Films with (001) faces: work function and mean nearest-neighbour distance

This brief covers 11 films with (001) faces. Their work function and mean nearest-neighbour distance were calculated with r2SCAN, run in VASP.

| crystal | crystal structure | film | work function (eV) | mean nearest-neighbour distance (Å) |
|---|---|---|---|---|
| Hf2NbC3(001) | I4/mmm | 13.6 Å | 3.465 | 2.22 |
| YbSi(001) | Cmcm | 5.8 Å | 3.532 | 2.71 |
| Al(001) | fcc | 16.1 Å | 4.250 | 2.80 |
| PtSn4(001) | Ccce | 12.8 Å | 4.367 | 2.71 |
| CoGe(001) | P2_13 | 7.0 Å | 4.544 | 2.33 |
| Ru2SiGe(001) | P2_1 | 9.5 Å | 4.610 | 2.40 |
| NiSi(001) | Pmmn | 9.4 Å | 4.613 | 2.34 |
| PtGe(001) | Pnma | 15.2 Å | 4.725 | 2.48 |
| Pd4S(001) | P-42_1c | 8.3 Å | 4.726 | 2.29 |
| Pd(001) | Fd-3m | 4.8 Å | 4.878 | 2.59 |
| Cu2Pt(001) | P2_1/m | 12.8 Å | 5.200 | 2.56 |

Al(001) has the largest mean nearest-neighbour distance (2.80 Å), while Hf2NbC3(001) has the smallest mean nearest-neighbour distance (2.22 Å). The data show no evident relation between the work function and the mean nearest-neighbour distance. A similar work function does not mean a similar mean nearest-neighbour distance. For Hf2NbC3(001) and YbSi(001) the work function is 3.465 eV and 3.532 eV, but the mean nearest-neighbour distance is 2.22 Å and 2.71 Å.